### Calculated volume per atom and net spin moment per atom of crystals that contain chromium

You'll find 12 crystals that contain chromium listed below together with their volume per atom and net spin moment per atom, each calculated with PBE+U using VASP 6.6.1.

```
crystal,volume per atom (Å³),net moment per atom (μB)
CrInCo2O5 (P6_3/mmc),12.58,0.00
Cs2CrCuF6 (I4/mmm),18.24,0.00
Sr2CrIrO6 (P4/mmm),12.44,0.00
KCr2InF10 (Pmma),13.66,0.00
Rb2KCrF7 (P4/mbm),18.18,0.18
LiCr4Co3O12 (Im-3),9.90,0.20
Ti4Cr2Ag3O13 (C2/m),11.91,0.23
Ba4Cr3O10 (I4/mmm),13.78,0.35
Rb2Cr4O9 (P4_2/m),16.68,0.53
Li5Cr2Ni5O12 (C2),8.92,0.54
La2YCr3O9 (P6_3cm),13.88,0.60
Gd2CrSbO7 (Imma),12.77,1.54
```

Compare CrInCo2O5 and Gd2CrSbO7: nearly equal in volume per atom (12.58 Å³, 12.77 Å³), yet clearly apart in net spin moment per atom (0.00 μB, 1.54 μB). As far as this table goes, knowing the volume per atom of a crystal tells you little about its net spin moment per atom.